Crystals that contain platinum, calculated density, Debye temperature and longitudinal speed of sound

Each row gives the density, Debye temperature and longitudinal speed of sound of one of 13 crystals that contain platinum, as calculated with PBEsol in VASP.

| crystal | structure | density (g/cm³) | elastic Debye temperature (K) | longitudinal speed of sound (km/s) |
|---|---|---|---|---|
| AuPt7 | Fm-3m | 21.3 | 238 | 4.123 |
| Au3Pt | Cu3Au type | 19.8 | 151 | 3.438 |
| NiPt3 | Cu3Au type | 19.1 | 317 | 4.598 |
| CuPt3 | Cu3Au type | 19.0 | 290 | 4.429 |
| ZnPt6Sn | Fm-3m | 18.3 | 280 | 4.330 |
| TaAg2Pt2 | Cm | 16.5 | 294 | 4.377 |
| NiPt | P4/mmm | 16.4 | 357 | 4.851 |
| AgPt | P4/mmm | 16.0 | 237 | 4.017 |
| NiPtRu2 | P4/mmm | 14.4 | 440 | 5.813 |
| PtBi2 | Pa-3 | 13.4 | 171 | 3.181 |
| PtIrSi2 | Pmc2_1 | 12.7 | 388 | 5.300 |
| PdPtAs4 | P-1 | 8.6 | 292 | 4.330 |
| SrPt2O6 | P-31m | 7.6 | 302 | 4.387 |

- Of all entries, NiPtRu2 has the highest Debye temperature, at 440 K, and Au3Pt the lowest, at 151 K.
- The tendency is clear but not strict: a higher longitudinal speed of sound usually means a higher Debye temperature.
- The tendency fails for CuPt3 and TaAg2Pt2. Although CuPt3 has the higher longitudinal speed of sound (4.429 km/s against 4.377 km/s), its Debye temperature is lower (290 K against 294 K).
- Averaged over the 3 crystals that contain nickel, the Debye temperature is 371 K. For the remaining crystals it is 264 K.